Below are minimum direct gaps for 7 crystals of space group Cm that contain oxygen. They come from calculations with PBEsol, carried out in Quantum ESPRESSO. All structures had first been relaxed using r2SCAN. Unlike the other columns, the mean atomic mass is taken from the formula rather than calculated.

```
crystal    minimum direct gap (eV)  mean atomic mass (u)
Ta2O5                         3.18                 63.13
LaYO3                         3.62                 55.16
NbVO5                         1.97                 31.98
In2SiGeO7                     2.47                 40.21
V2O5                          1.48                 25.98
Nb2O5                         2.65                 37.97
TaNbO5                        2.96                 50.55
```

Broadly, a larger minimum direct gap comes with a higher mean atomic mass in this table, although the pattern is not strict. For LaYO3 and Ta2O5 the order is different: LaYO3 has the larger minimum direct gap (3.62 eV versus 3.18 eV), while its mean atomic mass (55.16 u) is lower than that of Ta2O5 (63.13 u). When one element is replaced by the next one down its group, the minimum direct gap goes up every time: V2O5 1.48 eV, Nb2O5 2.65 eV, Ta2O5 3.18 eV. The largest minimum direct gap in the table belongs to LaYO3 (3.62 eV), the smallest to V2O5 (1.48 eV).